Here we look at 12 crystals that contain cadmium. Their Young's modulus, volume per atom, Poisson's ratio and longitudinal speed of sound, given in the table, come from calculations with PBE carried out in VASP. The calculations use PBE, which usually gives slightly larger volumes than measured and therefore slightly lower densities. Whether every crystal in the list can be made is not something these calculations reveal, and some of them exist only on paper.

```
crystal,structure,Young's modulus (GPa),volume per atom (Å³),Poisson's ratio,longitudinal speed of sound (km/s)
Cd2HgTe3,I-4m2,35,36.47,0.3332,2.92
Cd2TeSe,R3m,38,32.97,0.3442,3.26
ZnCdTe2,Pmc2_1,44,32.76,0.3129,3.35
BaCd2TeC,P3m1,56,26.55,0.2910,3.43
ZnCd4TeSe4,R3m,41,29.77,0.3445,3.46
Cd2PbSe3,P-3m1,64,25.67,0.3066,3.50
ZnCdHg2S4,P-42m,52,24.89,0.3445,3.71
Y2CdSe4,spinel,48,29.35,0.3444,3.93
Mg2ZnCdSe4,P-42m,48,26.73,0.3334,4.13
Mg2Cd2TeS3,P3m1,44,26.78,0.3449,4.24
MgZnCdO3,Imm2,89,13.72,0.3669,5.54
Mg4CdO5,Immm,224,10.52,0.2420,7.62
```

- The volume per atom ranges from 10.52 Å³ for Mg4CdO5 up to 36.47 Å³ for Cd2HgTe3.
- There is a general tendency for the volume per atom to be smaller in crystals whose Young's modulus is higher, even if not every pair follows it.
- One exception is ZnCdTe2 compared with ZnCd4TeSe4. Its Young's modulus of 44 GPa exceeds the 41 GPa of ZnCd4TeSe4, while its volume per atom of 32.76 Å³ is larger than the 29.77 Å³ of ZnCd4TeSe4.